For 17 crystals of space group P-6m2, the mean nearest-neighbour distance and density were calculated with PBEsol, using VASP. The results are given in the following table. The column for mean atomic mass is obtained from the formula of each crystal and not from the calculations.

| crystal | mean nearest-neighbour distance (Å) | density (g/cm³) | mean atomic mass (u) |
|---|---|---|---|
| V6AlSiC4 | 2.111 | 5.4 | 34.1 |
| TiMo3N4 | 2.131 | 8.4 | 49.0 |
| NiAgIr6 | 2.671 | 19.5 | 165.0 |
| Sr2Sc2As2C | 2.642 | 4.1 | 61.0 |
| GaIr2Pb | 2.614 | 14.8 | 165.3 |
| LiZn7 | 2.667 | 6.9 | 58.1 |
| Zn2PBr | 2.484 | 4.7 | 60.4 |
| ZrAlWC | 2.347 | 8.8 | 78.5 |
| ScGaIn2Te6 | 2.822 | 5.7 | 111.0 |
| CsRbNi2Cl6 | 2.594 | 3.7 | 54.8 |
| AlCu6Bi | 2.559 | 9.3 | 77.2 |
| CaCu4Pt | 2.560 | 8.9 | 81.6 |
| TaMo2N3 | 2.174 | 11.4 | 69.1 |
| Sc2ZnGeO6 | 1.925 | 4.8 | 32.4 |
| Re3W | 2.725 | 20.7 | 185.6 |
| TiTa2Nb2N5 | 2.196 | 10.6 | 66.6 |
| TiAl6Co | 2.503 | 3.6 | 33.6 |

As a tendency, the crystals whose density is higher also show a higher mean atomic mass. Against the tendency, TiTa2Nb2N5 shows a higher density than ScGaIn2Te6 (10.6 g/cm³ against 5.7 g/cm³) together with a lower mean atomic mass (66.6 u against 111.0 u). That ScGaIn2Te6 is less dense than TiTa2Nb2N5, while having the heavier atoms, is explained by the space those atoms occupy. The volume per atom is 32.25 Å³, compared with 10.44 Å³ in TiTa2Nb2N5, and this outweighs the difference in mass.